Table of band gap and effective electron mass for crystals that contain strontium

Below you find the band gap and effective electron mass of 10 crystals that contain strontium. None of these values were measured. They were calculated with PBE in SIESTA. Calculations like these cannot tell us whether every one of these crystals can be made. Some of them exist only on paper.

```
crystal               structure  band gap (eV)  electron mass (mₑ)
SrTiAl2O6                 P-3m1            0.8               3.334
SrZrAl2O6                   R32            3.5               1.892
SrZrAl2O6                 P-3m1            2.2               1.833
SrHfAl2O6                 P-3m1            2.7               1.387
Sr2HfTiO6                P4/mcc            2.6               0.829
Sr2ScNbO6                P4/mmm            2.5               0.664
SrZrO3                     Imma            3.5               0.628
SrTiO3         cubic perovskite            1.8               0.561
Ba2SrHf3O9               P4/mmm            3.5               0.473
BaSrCaMgSn2O8              P3m1            2.1               0.357
```

Sorting the crystals by band gap does not sort them by effective electron mass. No clear link between the two appears here. Follow the band gap along SrTiAl2O6 0.8 eV, SrZrAl2O6 (P-3m1) 2.2 eV, SrHfAl2O6 2.7 eV. It increases each time the changing element moves one row down its group. Some crystals contain titanium. There are 3 of them. On average, their band gap is 1.7 eV. For the others, the average is 2.9 eV.